The table lists density, net spin moment per atom and volume per atom for 7 crystals of the CsCl type, calculated with rSCAN in VASP. Mean atomic mass comes from the formula alone, not from the calculations.

| crystal | density (g/cm³) | net moment per atom (μB) | mean atomic mass (u) | volume per atom (Å³) |
|---|---|---|---|---|
| FeW | 14.77 | 0.97 | 120 | 13.5 |
| VPt | 13.53 | 1.34 | 123 | 15.1 |
| NiCu | 9.32 | 0.12 | 61 | 10.9 |
| VRh | 9.17 | 0.98 | 77 | 13.9 |
| FeCo | 8.39 | 2.41 | 57 | 11.4 |
| MnNi | 7.61 | 2.39 | 57 | 12.4 |
| AlCo | 6.37 | 0.05 | 43 | 11.2 |

As a rule, though not without exceptions, a crystal with a larger volume per atom also has a higher mean atomic mass. The comparison between FeCo and NiCu breaks the pattern. The volume per atom is 11.4 Å³ for FeCo and 10.9 Å³ for NiCu, but the mean atomic mass of FeCo, 57 u, is lower than the 61 u found for NiCu.